**Table of electron affinity, ionisation energy and band gap for films with (11-20) faces**

Calculations with HSE06 in VASP gave the electron affinity, ionisation energy and band gap shown below for 11 films with (11-20) faces. The geometries used here come from an earlier relaxation with PBE.

| crystal | crystal structure | film | electron affinity (eV) | ionisation energy (eV) | band gap (eV) |
|---|---|---|---|---|---|
| SiPbC2(11-20) | P3m1 | 5.1 Å | 4.17 | 4.961 | 0.79 |
| ScCuS2(11-20) | P3m1 | 3.8 Å | 3.27 | 6.046 | 2.77 |
| Al2BAs3(11-20) | P3m1 | 7.7 Å | 4.09 | 5.614 | 1.52 |
| Hg2TeSe(11-20) | P3m1 | 6.9 Å | 4.23 | 5.864 | 1.63 |
| CdHgS2(11-20) | R3m | 4.2 Å | 3.86 | 6.380 | 2.52 |
| ZnGeN2(11-20) | P3m1 | 9.6 Å | 4.77 | 5.847 | 1.07 |
| ZnBe3Te2S2(11-20) | R3m | 7.7 Å | 3.01 | 6.026 | 3.01 |
| AlGa2SbAs2(11-20) | P3m1 | 10.4 Å | 3.97 | 5.287 | 1.32 |
| Si3Sn(11-20) | R3m | 10.2 Å, H-capped | 3.35 | 4.979 | 1.63 |
| Al4C3(11-20) | R-3m | 8.4 Å | 3.55 | 5.209 | 1.66 |
| AlInBiSb(11-20) | R3m | 4.6 Å | 3.52 | 5.100 | 1.58 |

The electron affinity and the band gap tend to move in opposite directions. Where the electron affinity is larger, the band gap is mostly smaller. Hg2TeSe(11-20) departs from the tendency relative to AlGa2SbAs2(11-20): a larger electron affinity (4.23 eV against 3.97 eV) with a larger band gap (1.63 eV against 1.32 eV). Mean band gap: 2.77 eV for the 3 crystals that contain sulfur, 1.40 eV for the rest.